# Results for crystals that contain sulfur: formation energy and volume per atom

For 9 crystals that contain sulfur, the table gives the formation energy and volume per atom. The values come from calculations with rev-vdW-DF2, carried out in CP2K 2026.2. The mean atomic mass is not a result of the calculations. It follows directly from the formula.

| crystal | structure | formation energy (eV/atom) | mean atomic mass (u) | volume per atom (Å³) |
|---|---|---|---|---|
| W3MoTe3SeS4 | Pm | -0.577 | 103 | 21.54 |
| As2Te2S | R3m | -0.095 | 87 | 25.42 |
| ReW2S6 | Cm | -0.851 | 83 | 17.68 |
| ZrWSe2S2 | P3m1 | -0.996 | 83 | 21.53 |
| Ge4TeSe4S3 | P3m1 | -0.178 | 69 | 22.84 |
| ReMo3S8 | Imm2 | -0.900 | 61 | 18.00 |
| NbMoS4 | Cm | -1.138 | 53 | 18.57 |
| As2S3 | C2/m | -0.244 | 49 | 21.29 |
| AgCSN | R3m | 0.232 | 41 | 22.58 |

Among these crystals, As2Te2S reaches the largest volume per atom. The crystal with the smallest volume per atom is ReW2S6. The volume per atom and the formation energy mostly rise together in this table. Compare ZrWSe2S2 with ReW2S6. The volume per atom is 21.53 Å³ for ZrWSe2S2 and 17.68 Å³ for ReW2S6. The formation energy, however, is -0.996 eV/atom for ZrWSe2S2 and -0.851 eV/atom for ReW2S6, so it is lower for ZrWSe2S2. The volume per atom hardly separates ZrWSe2S2 (21.53 Å³) from As2S3 (21.29 Å³). The formation energy does, with -0.996 eV/atom against -0.244 eV/atom.